## Calculated values of volume per atom and band gap across crystals that contain sulfur

For 19 crystals that contain sulfur, the volume per atom and band gap were calculated with PBEsol+D3 using SIESTA, and the results are collected in the table below. The calculations do not produce the mean atomic mass, which is determined by the formula of each crystal.

```
crystal   structure  mean atomic mass (u)  volume per atom (Å³)  band gap (eV)
Al4Se3S         R3m                    47                23.731          1.079
Zn4S3O        P-43m                    47                17.018          1.246
Zn2SeS           Cm                    60                20.598          2.005
InS            C2/m                    73                22.060          0.273
Ga2SeS       P6_3mc                    63                22.522          1.154
MgS       rock salt                    28                17.373          2.696
Au2S          Pn-3m                   142                23.466          1.952
Hg2SeS         P3m1                   128                26.876          0.000
Cd3Te2S       I-4m2                   104                29.419          0.730
NaHS         P2_1/m                    19                16.000          3.250
Zn5Se2S3        R3m                    58                20.312          1.716
Cd3SeS2       I-4m2                    80                24.815          1.025
LiCuS      P4_2/mmc                    34                13.526          0.656
LaAlS3         R-3c                    52                20.031          1.258
In4Se3S        P3m1                    91                27.467          0.275
Cd2SeS           Cm                    84                25.815          1.041
CaS       rock salt                    36                22.061          2.132
CaMgS2       P4/mmm                    32                19.897          2.136
Na3SI         Pm-3m                    46                28.600          2.542
```

There is a broad tendency for a larger band gap to go with a lower mean atomic mass. Au2S and LiCuS go against this tendency. Au2S has the larger band gap (1.952 eV against 0.656 eV), yet its mean atomic mass is higher (142 u against 34 u). The band gap ranges from 0.000 eV for Hg2SeS to 3.250 eV for NaHS.

As is usual for PBEsol+D3, the band gaps here are likely to be smaller than those measured.